### A table of band gap, elastic constant C44 and Debye temperature for crystals of four elements

Below are the band gap, elastic constant C44 and Debye temperature of 9 crystals of four elements. All values were calculated with PBEsol in VASP 6.6.1.

| crystal | structure | band gap (eV) | C44 (GPa) | elastic Debye temperature (K) |
|---|---|---|---|---|
| ScAlGa2N4 | P-42m | 2.521 | 105.1 | 582 |
| ScAl2Ga3N6 | P-4m2 | 2.355 | 85.0 | 602 |
| Ca2TaAlO6 | P4/mmm | 1.674 | 84.5 | 649 |
| Al4SbAs2P | P-42m | 0.513 | 48.2 | 372 |
| Ga2InSbAs2 | I-4m2 | 0.000 | 41.0 | 268 |
| Be3HgSe2S2 | P3m1 | 1.359 | 35.0 | 351 |
| Ga3In3AsP5 | P3m1 | 0.578 | 34.0 | 334 |
| AlIn3Sb3As | R3m | 0.000 | 18.0 | 215 |
| Tl2HgSiTe4 | I-42m | 0.165 | 11.5 | 128 |

The 4 crystals that contain arsenic have a mean band gap of 0.273 eV, while the others have one of 1.615 eV. As a tendency, the Debye temperature increases with the band gap, so crystals with a larger band gap mostly show a higher Debye temperature. An exception is ScAlGa2N4, whose band gap of 2.521 eV is larger than that of Ca2TaAlO6 (1.674 eV), while its Debye temperature, 582 K, is lower than that of Ca2TaAlO6, 649 K.